### Crystals that contain nickel: mean nearest-neighbour distance and density

Below are 15 crystals that contain nickel. Their mean nearest-neighbour distance and density were calculated using RPBE as implemented in SIESTA. Unlike the other columns, the mean atomic mass comes straight from the formula rather than from the calculations.

| crystal | structure | mean atomic mass (u) | mean nearest-neighbour distance (Å) | density (g/cm³) |
|---|---|---|---|---|
| VNi3Si8 | Cmmm | 37.6 | 2.38 | 4.4 |
| CoNi3Si8 | Cmmm | 38.3 | 2.34 | 4.7 |
| NiSi | Pnma | 43.4 | 2.31 | 5.8 |
| NiPtRuSi6 | Imm2 | 58.2 | 2.41 | 6.3 |
| Co2Ni2Si3Ge | Pm | 49.0 | 2.32 | 6.4 |
| Ni2PdPtSi4 | Pm | 66.4 | 2.38 | 7.8 |
| Zn5Cd2Ni5 | P-3m1 | 70.4 | 2.54 | 7.9 |
| CoNi3Sn4 | R3 | 88.7 | 2.68 | 8.7 |
| InNiAg | P6_3/mmc | 93.8 | 2.75 | 8.7 |
| Ni3PtSn4 | R3m | 105.7 | 2.69 | 9.5 |
| Ni3IrSn4 | R3m | 105.4 | 2.67 | 9.7 |
| Ta3NiSi4 | Pm | 89.2 | 2.43 | 9.9 |
| NiRu | R-3m | 79.9 | 2.61 | 10.4 |
| Co3Ni3WMo | P-6m2 | 79.1 | 2.54 | 11.0 |
| InNiAu | P6_3/mmc | 123.5 | 2.75 | 11.4 |

Crystals with a higher mean atomic mass tend to have a larger mean nearest-neighbour distance as well. One exception is Co2Ni2Si3Ge, whose mean atomic mass of 49.0 u is higher than the 37.6 u of VNi3Si8, whilst its mean nearest-neighbour distance, 2.32 Å, is smaller than 2.38 Å.